Density, lattice parameter a and lattice parameter b of crystals of space group Amm2 that contain phosphorus

The following table summarizes the density, lattice parameter a and lattice parameter b of 6 crystals of space group Amm2 that contain phosphorus, as calculated with the unnamed code at the r2SCAN+D3(BJ)-ATM level. The values of the mean atomic mass follow from the formula of each crystal and are not computed quantities.

\begin{tabular}{lrrrr}
\hline
crystal & mean atomic mass (u) & density (g/cm³) & a (Å) & b (Å) \\
\hline
In4SbAs2P & 95.23 & 5.4 & 4.34 & 8.7096 \\
GaIn3As3P & 83.74 & 5.3 & 4.19 & 8.3831 \\
Al4SbAs2P & 51.31 & 3.6 & 4.05 & 8.1177 \\
Ga4SbAs2P & 72.68 & 5.2 & 4.04 & 8.0883 \\
Ga3InAsP3 & 61.48 & 4.6 & 3.95 & 7.9223 \\
AlGa2InP4 & 50.64 & 3.9 & 3.92 & 7.8464 \\
\hline
\end{tabular}

Sorting by lattice parameter b reproduces the order by lattice parameter a exactly for all crystals in the table. Among the crystals considered, In4SbAs2P has the largest lattice parameter a, at 4.34 Å, while the smallest lattice parameter a, 3.92 Å, is obtained for AlGa2InP4.